# Results for point defects in crystals that contain arsenic: outward shift of the neighbours and maximum gap near the Fermi level

The table below lists the outward shift of the neighbours and maximum gap near the Fermi level of 17 point defects in crystals that contain arsenic, calculated with r2SCAN in the unnamed code.

| crystal | crystal structure | defect | mean outward shift of neighbours (Å) | max. gap near the Fermi level (eV) |
|---|---|---|---|---|
| Sc2AsPO8 | I-4m2 | O vacancy (next to 1 P), cell of 47 atoms | -0.14 | 3.358 |
| RbAsF6 | R-3 | F vacancy, cell of 23 atoms | -0.04 | 2.774 |
| GaAl3As4 | Amm2 | Al-on-Ga antisite, cell of 64 atoms | 0.00 | 1.627 |
| Ga3AsP2 | P3m1 | As-on-P antisite (site 1 of 2), cell of 24 atoms | 0.05 | 1.621 |
| Ga3As2P | I-4m2 | As-on-P antisite, cell of 30 atoms | 0.06 | 1.364 |
| AlAs | wurtzite | Al-on-As antisite, cell of 72 atoms | 0.10 | 1.184 |
| Al4SbAs2P | P-42m | As-on-Sb antisite, cell of 64 atoms | -0.14 | 1.073 |
| Ca2Be4As3P | Cm | P-on-As antisite (site 3 of 3), cell of 50 atoms | -0.06 | 0.942 |
| AlGa2InAs4 | P-4m2 | In vacancy, cell of 63 atoms | -0.33 | 0.812 |
| Al2InAsP2 | P3m1 | In-on-As antisite, cell of 54 atoms | 0.14 | 0.718 |
| Ga2SbAs | P-4m2 | Sb-on-As antisite, cell of 32 atoms | 0.12 | 0.479 |
| Al3Ga4As7 | R3m | Ga-on-As antisite (site 6 of 7), cell of 56 atoms | 0.05 | 0.445 |
| CdGeAs2 | I-42d | Cd vacancy, cell of 31 atoms | -0.28 | 0.359 |
| RbZn4As3 | P4/mmm | Zn vacancy, cell of 31 atoms | -0.02 | 0.358 |
| Al2AsP | P3m1 | P-on-Al antisite (site 3 of 6), cell of 48 atoms | 0.05 | 0.297 |
| Al2In2Sb3As | Pm | Al vacancy (site 1 of 4), cell of 31 atoms | -0.26 | 0.261 |
| Ga4In3As2P5 | Cm | P vacancy (site 3 of 5), cell of 27 atoms | -0.18 | 0.256 |

Of all entries, the In-on-As antisite in Al2InAsP2 shows the largest outward shift of the neighbours and the In vacancy in AlGa2InAs4 the smallest, with values of 0.14 Å and -0.33 Å. Knowing the maximum gap near the Fermi level of a crystal in this table gives no clear indication of its outward shift of the neighbours. The Cd vacancy in CdGeAs2 and the Zn vacancy in RbZn4As3 differ little in maximum gap near the Fermi level (0.359 eV and 0.358 eV) but markedly in outward shift of the neighbours (-0.28 Å and -0.02 Å).